# Electron affinity, ionisation energy, surface energy and band gap of films with (010) faces that contain oxygen

We calculated electron affinity, ionisation energy, surface energy and band gap for 20 films with (010) faces that contain oxygen. The method was r2SCAN, and the program was VASP.

```
crystal       crystal structure    film  electron affinity (eV)  ionisation energy (eV)  surface energy (J/m²)  band gap (eV)
NaMoO3F(010)             P2_1/m   3.7 Å                     4.2                     8.4                  0.359            4.2
PbSO3(010)               P2_1/m  10.8 Å                     2.8                     6.3                  0.411            3.5
NaNO2(010)                 Imm2   5.4 Å                     3.8                     6.7                  0.422            2.9
NaHO(010)                P2_1/m  11.8 Å                     1.1                     4.3                  0.515            3.2
ZrTiO4(010)              P2_1/m   7.7 Å                     3.5                     7.7                  0.570            4.2
Zn2SnO4(010)               Pbam  14.6 Å                     4.4                     6.4                  0.628            1.9
TaNbO5(010)              P2_1/m   3.8 Å                     3.9                     7.1                  0.670            3.2
V2O5(010)                  Pmmn  11.6 Å                     5.5                     6.9                  0.767            1.4
Ta2O5(010)                 Cmmm   6.5 Å                     3.5                     5.9                  0.821            2.4
PbO2(010)                  Pbcn  11.9 Å                     7.1                     7.6                  1.050            0.5
MgZn2O3(010)               Imm2   9.7 Å                     4.1                     6.3                  1.181            2.2
HfSiO4(010)                Cmmm   6.6 Å                     4.9                     7.6                  1.191            2.7
AlGaO3(010)                  Cc   8.4 Å                     3.7                     7.4                  1.210            3.7
TiGeO4(010)                Cmmm   9.6 Å                     6.6                     7.8                  1.295            1.2
Au2O3(010)                 Fdd2  12.8 Å                     6.3                     6.7                  1.417            0.4
LiGaO2(010)              Pna2_1   9.6 Å                     3.4                     6.7                  1.482            3.4
ZrHfO4(010)                  Pc  15.7 Å                     3.3                     7.6                  1.527            4.3
HfGeN2O(010)                 Cc  12.3 Å                     2.7                     5.0                  1.549            2.3
SiGeN2O(010)                 Cc   8.5 Å                     4.0                     6.8                  2.009            2.8
MgZnO2(010)                C2/m   4.5 Å                     4.0                     4.5                  2.213            0.6
```

Of all entries, ZrHfO4(010) has the largest band gap (4.3 eV). Au2O3(010) has the smallest (0.4 eV). Where the electron affinity is larger, the band gap is usually smaller. One exception involves NaMoO3F(010) and HfGeN2O(010). Of the two, NaMoO3F(010) has the larger electron affinity, 4.2 eV to 2.7 eV. Its band gap, at 4.2 eV, is larger than the 2.3 eV of HfGeN2O(010). The mean band gap is 1.6 eV among the 3 crystals that contain zinc. It is 2.7 eV among the others.